Ionisation energy and electron affinity for a set of sheets that contain sulfur

I ran HSE06@PBE calculations in GPAW for 11 sheets that contain sulfur. The table gives the resulting ionisation energy and electron affinity for each of them. All calculations start from structures relaxed with another method, r2SCAN+D3(BJ).

```
crystal                 form  ionisation energy (eV)  electron affinity (eV)
W2Se3S          single layer                   5.330                    3.25
WSeS                3 layers                   5.157                    3.48
WS2             single layer                   5.904                    3.53
MoS2                3 layers                   5.528                    3.89
In2SeS              2 layers                   6.264                    4.34
WS3                 2 layers                   5.938                    4.36
Bi2Te2S  parallel, Te over S                   5.434                    4.40
Hf2Se3S             2 layers                   6.137                    4.71
ZrHfS4              2 layers                   6.949                    4.79
Sn2SeS3         single layer                   6.758                    4.91
HfSn3S8         single layer                   7.391                    5.54
```

No crystal in the table has an electron affinity above that of HfSn3S8 (5.54 eV) or below that of W2Se3S (3.25 eV). A higher ionisation energy tends to come with a larger electron affinity here, although the pattern is not strict. Compare WS2 with Bi2Te2S: with ionisation energy values of 5.904 eV and 5.434 eV, the ionisation energy of WS2 is higher. Its electron affinity, however, is smaller, at 3.53 eV against 4.40 eV. A mean electron affinity of 3.66 eV holds for the 4 crystals that contain tungsten, and one of 4.65 eV for all others.